The values in the table are the elastic constant C44, maximum zone-centre phonon frequency without LO shift, elastic constant C13 and elastic constant C12 of 6 crystals that contain molybdenum, each calculated with EAM in LAMMPS 22 Jul 2025.

| crystal | C44 (GPa) | max. phonon at Γ, no LO shift (cm⁻¹) | C13 (GPa) | C12 (GPa) |
|---|---|---|---|---|
| Ta3Mo (P4/mmm) | 93.41 | 200 | 167.24 | 130.6 |
| Ta3WMo3 (R3m) | 93.86 | 228 | 160.31 | 170.5 |
| Ta5Mo3 (P4/mmm) | 94.23 | 206 | 166.25 | 168.8 |
| Co6WMo (P4/mmm) | 98.23 | 299 | 164.87 | 219.8 |
| TiMo3 (P4/mmm) | 106.39 | 266 | 151.60 | 153.6 |
| CoMo2 (I4/mcm) | 131.86 | 347 | 169.55 | 192.5 |

- At one end of the range was Co6WMo, with an elastic constant C12 of 219.8 GPa. At the other was Ta3Mo, with 130.6 GPa.
- Where the elastic constant C12 was higher, the maximum zone-centre phonon frequency without LO shift was usually higher too.
- One exception was Ta3WMo3 compared with TiMo3. Its elastic constant C12 was higher, at 170.5 GPa versus 153.6 GPa, but its maximum zone-centre phonon frequency without LO shift, at 228 cm⁻¹, was lower than the 266 cm⁻¹ of TiMo3.
- The 3 crystals that contain tantalum had a mean elastic constant C12 of 156.6 GPa, the rest one of 188.6 GPa.